The table below lists the densities of states near the Fermi level of 9 crystals of space group P-3m1, calculated with LAK in VASP 6.6.1. All calculations start from structures previously relaxed with PBE+D3(BJ). Mean atomic masses were not computed in this study but derived from the formulas.

```
crystal	DOS within 0.2 eV of the Fermi level (states/eV per atom)	mean atomic mass (u)
NbSeS	0.85	67.98
LiMo3S6	0.52	48.72
Ti3Te2Se4	0.30	79.41
TiTeS	0.29	69.18
Al2Te3	0.27	87.35
Sn3Te2Se4	0.18	103.02
Hf3Te2Se4	0.17	122.95
Al2GePbO6	0.09	42.98
ZrTiSe4	0.09	75.83
```

Knowing the mean atomic mass of a crystal in this set tells us little about its density of states near the Fermi level. If we split the table into crystals that contain sulfur and those that do not, the 3 in the first group have a mean density of states near the Fermi level of 0.55 states/eV per atom and the rest a mean of 0.18 states/eV per atom.